# Comparison of crystals of space group Pmm2 by calculated minimum direct gaps

The table reports minimum direct gaps for 9 crystals of space group Pmm2. These values were not measured but calculated, with revPBE in GPAW 26.7.0. Prior to these calculations, the structures were relaxed with PBEsol. It should be kept in mind that the mean atomic mass follows from the formula and is not a calculated result.

```
crystal     minimum direct gap (eV)  mean atomic mass (u)
KScTi2O6                      3.208                  27.6
ZrHf2TiO8                     2.394                  52.0
WSnO5                         0.762                  54.6
LiHf2InO6                     2.474                  57.5
AlGaSbP                       0.472                  62.4
ZrSnPb2O6                     2.300                  72.0
AlGaSbAs                      0.416                  73.3
Li2HfPbSe4                    0.633                  89.4
Cd4TeSe2S                     0.644                  95.9
```

Crystals with a larger minimum direct gap tend to have a lower mean atomic mass. Counter to the trend, Cd4TeSe2S shows a mean atomic mass of 95.9 u, which is higher than the 62.4 u found for AlGaSbP, even though Cd4TeSe2S has the larger minimum direct gap (0.644 eV against 0.472 eV).